Films that contain tantalum and their density of states near the Fermi level and work function

Calculations with PBE in CP2K provided the density of states near the Fermi level and work function for the 13 films that contain tantalum in the following table. Structural relaxation preceded the calculations and was done with LDA.

```
crystal           crystal structure                     film  DOS within 0.2 eV of the Fermi level (states/eV per atom)  work function (eV)
Ta2Si(101)                   I4/mcm                    7.7 Å                                                       0.77                 4.1
TaNbC2(11-20)                 P-6m2                    9.2 Å                                                       0.35                 4.1
TiTaNbC3(11-20)                P3m1                    7.7 Å                                                       0.37                 3.8
TaMo4(010)                     Fmmm                    4.5 Å                                                       0.95                 4.3
Ta2NbC3(10-10)                P-3m1                    8.1 Å                                                       0.36                 4.3
Ta2NbN3(010)                   Ima2                   13.4 Å                                                       0.35                 4.6
Ta5VC6(100)                    C2/m                    6.6 Å                                                       0.40                 3.5
HfTaN2(11-20)                 P-6m2                    7.5 Å                                                       0.52                 4.1
Ti2Ta3NbSi6(100)                  –  10 Å, Nb at the surface                                                       0.62                 4.2
TiTaW2(010)                    Cmm2                    6.8 Å                                                       1.23                 4.8
TiTaGe2(010)                   Amm2                    4.5 Å                                                       0.98                 3.6
TaSiGe(010)                    Fdd2                    4.4 Å                                                       0.54                 4.4
TaNbN2(11-20)                 P-6m2                    5.8 Å                                                       0.52                 4.2
```

Of all entries, TiTaW2(010) has the largest work function (4.8 eV) and Ta5VC6(100) the smallest (3.5 eV). Sorting the entries by work function gives no recognizable pattern in the density of states near the Fermi level. Split by whether they contain carbon, the crystals give mean values of work function of 3.9 eV for the 4 that do and 4.3 eV for those that do not.